# Aluminium-doped crystals and their calculated distance to the site's neighbours, substitution energy and change in volume per atom

We consider 9 aluminium-doped crystals. Their distance to the site's neighbours, substitution energy and change in volume per atom were calculated at the PET-OMat-S level with UPET 0.3.1 and are listed in the table.

| crystal | crystal structure | defect | mean distance to neighbours (Å) | substitution energy (eV) | change in volume (%) |
|---|---|---|---|---|---|
| Ag | fcc | Al-doped, cell of 27 atoms | 2.903 | −0.430 | −0.7 |
| Li6ZnO4 | P4_2/nmc | Al-doped, cell of 44 atoms | 1.821 | −2.559 | −0.4 |
| CdSnSe2 | P4/mmm | Al-doped, cell of 32 atoms | 2.682 | 0.051 | −0.2 |
| GeSnO4 | Cmmm | Al-doped, cell of 24 atoms | 1.952 | −1.800 | −0.2 |
| LuGa5Co | P4/mmm | Al-doped, cell of 28 atoms | 2.487 | −0.095 | −0.1 |
| MgZn2O3 | Cm | Al-doped, cell of 36 atoms | 1.812 | −2.629 | −0.1 |
| Ge2SiN4 | Pm | Al-doped, cell of 28 atoms | 1.834 | −1.542 | 0.2 |
| Cu | fcc | Al-doped, cell of 27 atoms | 2.568 | −0.753 | 0.9 |
| ScTaFe2 | Heusler | Al-doped, cell of 32 atoms | 2.731 | 0.264 | 1.4 |

Of all entries, Al-doped Ag shows the largest distance to the site's neighbours and Al-doped MgZn2O3 the smallest, at 2.903 Å and 1.812 Å respectively. As a rule, though not without exceptions, the crystals with the higher substitution energies also show the larger distances to the site's neighbours.

An example that departs from the trend is Al-doped CdSnSe2. Its substitution energy of 0.051 eV lies above the −0.430 eV of Al-doped Ag, yet its distance to the site's neighbours is smaller: 2.682 Å against 2.903 Å. Averaged over the 3 crystals that contain oxygen, the distance to the site's neighbours is 1.862 Å. For the remaining crystals, the average is 2.534 Å.

Each defect is neutral, and its energy is defined for atoms exchanged with the pure elements.